# Crystals of space group Imm2 compared by density, volume per atom and band gap

The table lists the density, volume per atom and band gap of 9 crystals of space group Imm2, all calculated with HSE06 in VASP 6.6.1.

| crystal | density (g/cm³) | volume per atom (Å³) | band gap (eV) |
|---|---|---|---|
| Ba3SrNi4O8 | 5.8 | 15.334 | 3.079 |
| Al2Ga3As5 | 4.6 | 22.875 | 1.891 |
| Al2GaSb3 | 4.6 | 29.244 | 1.412 |
| Li2SnTe3 | 4.4 | 32.436 | 1.146 |
| Li2GeTe3 | 4.3 | 30.135 | 0.633 |
| Al2GaN3 | 4.3 | 10.699 | 4.538 |
| Al2GaAs3 | 4.2 | 22.868 | 2.108 |
| Al4GaAs3P2 | 3.5 | 21.833 | 2.087 |
| Al2GaP3 | 2.9 | 20.431 | 2.297 |

The largest band gap belongs to Al2GaN3, at 4.538 eV, and the smallest band gap to Li2GeTe3, at 0.633 eV. A larger band gap usually comes with a smaller volume per atom here, with some exceptions. Li2SnTe3 breaks this: its band gap is larger than that of Li2GeTe3, 1.146 eV against 0.633 eV, yet its volume per atom is larger, 32.436 Å³ against 30.135 Å³.